# Calculated mean nearest-neighbour distance, formation energy and density for crystals that contain niobium

The mean nearest-neighbour distance, formation energy and density of 13 crystals that contain niobium were computed in SIESTA at the optB88-vdW level and are listed here. No calculation enters the mean atomic mass, which the formula alone fixes.

| crystal | structure | mean nearest-neighbour distance (Å) | formation energy (eV/atom) | mean atomic mass (u) | density (g/cm³) |
|---|---|---|---|---|---|
| KLiTaNbO6 | C2 | 2.059 | -2.891 | 41.6 | 5.0 |
| TaNb4N5 | C2/m | 2.178 | -1.372 | 62.3 | 9.4 |
| Na2TaNbO6 | C2 | 2.054 | -2.820 | 41.6 | 5.0 |
| ScNbS4 | P2/m | 2.484 | -1.610 | 44.4 | 3.5 |
| ZrNbNi4Si4 | Cmmm | 2.387 | -0.620 | 53.1 | 6.5 |
| TaNbAs2 | Imm2 | 2.642 | -0.520 | 105.9 | 9.8 |
| TaNbV2O8 | C2/m | 1.998 | -2.961 | 42.0 | 6.3 |
| Sc2NbVSi4 | Pm | 2.532 | -0.608 | 43.3 | 4.4 |
| TiNbMo2O8 | Immm | 1.991 | -2.640 | 38.4 | 5.6 |
| TaNbN2 | Imm2 | 2.237 | -1.561 | 75.5 | 11.4 |
| NbGaO4 | P-4m2 | 1.951 | -2.506 | 37.8 | 5.9 |
| Nb2C | P-31m | 2.196 | -0.572 | 65.9 | 7.7 |
| NbMoSi4 | Cmme | 2.663 | -0.315 | 50.2 | 5.7 |

- The largest mean nearest-neighbour distance in the table belongs to NbMoSi4, at 2.663 Å, and the smallest to NbGaO4, at 1.951 Å.
- In most pairs, the crystal with the higher formation energy also has the larger mean nearest-neighbour distance.
- The tendency fails for NbGaO4 and KLiTaNbO6. Although NbGaO4 has the higher formation energy, -2.506 eV/atom against -2.891 eV/atom, its mean nearest-neighbour distance of 1.951 Å is smaller than the 2.059 Å of KLiTaNbO6.